Below are 9 crystals of space group P4_2/mnm with their birefringence, band gap and refractive index, calculated with PBEsol using VASP.

| crystal | birefringence, extraordinary less ordinary index | band gap (eV) | long-wavelength refractive index |
|---|---|---|---|
| TiO2 | 0.2541 | 1.83 | 2.8 |
| MgNb2O6 | 0.1037 | 2.22 | 2.4 |
| Ta2ZnO6 | 0.0782 | 2.80 | 2.4 |
| MgTa2O6 | 0.1032 | 2.87 | 2.3 |
| MgSe | -0.0052 | 2.51 | 2.1 |
| MgC2 | -0.1735 | 2.32 | 2.1 |
| MgP2O6 | 0.0474 | 2.59 | 1.9 |
| Li2PtF6 | 0.0688 | 2.43 | 1.6 |
| MgF2 | 0.0117 | 6.92 | 1.4 |

- Ordering the crystals by rising refractive index puts them roughly in order of rising birefringence too.
- MgSe and Li2PtF6 run the other way. The refractive index of MgSe, at 2.1, is higher than the 1.6 of Li2PtF6, yet the birefringence of MgSe is lower, at -0.0052 against 0.0688.
- In the table, 5 crystals contain oxygen. Their mean refractive index is 2.4, compared with 1.8 for the rest.

Band gaps calculated with PBEsol are usually smaller than measured ones.